### Change in volume per atom and density of states near the Fermi level of point defects in crystals that contain nitrogen

Below are 7 point defects in crystals that contain nitrogen. For each one the table gives the change in volume per atom and density of states near the Fermi level, as calculated with WC in SIESTA.

| crystal | crystal structure | defect | change in volume (%) | DOS within 0.4 eV of the Fermi level (states/eV per atom) |
|---|---|---|---|---|
| GaIn3AsN3 | Pm | 16.7% Cd | −1.370 | 0.10 |
| Ga2PN | P3m1 | 12.5% Si | −0.251 | 0.13 |
| InBSbN | P3m1 | 11.1% Si, −1.2% biaxial strain in the (0001) plane | 1.478 | 0.14 |
| TaV2N3 | P-6m2 | 8.33% O | 0.184 | 0.16 |
| Ta4NbN5 | P-6m2 | 20% C | 1.061 | 0.27 |
| HfTi4N5 | R-3m | 20% O | 0.347 | 0.43 |
| W4MoN5 | Amm2 | 12.5% Zr | 1.497 | 0.47 |

The table spans change in volume per atom values from −1.370 % for GaIn3AsN3 with 16.7% Cd up to 1.497 % for W4MoN5 with 12.5% Zr. There is a general tendency for the density of states near the Fermi level to be higher in crystals whose change in volume per atom is larger. Exceptions exist. Take InBSbN with 11.1% Si: its change in volume per atom, 1.478 %, is larger than that of HfTi4N5 with 20% O, 0.347 %. Yet its density of states near the Fermi level, 0.14 states/eV per atom, is lower than that of HfTi4N5 with 20% O, 0.43 states/eV per atom.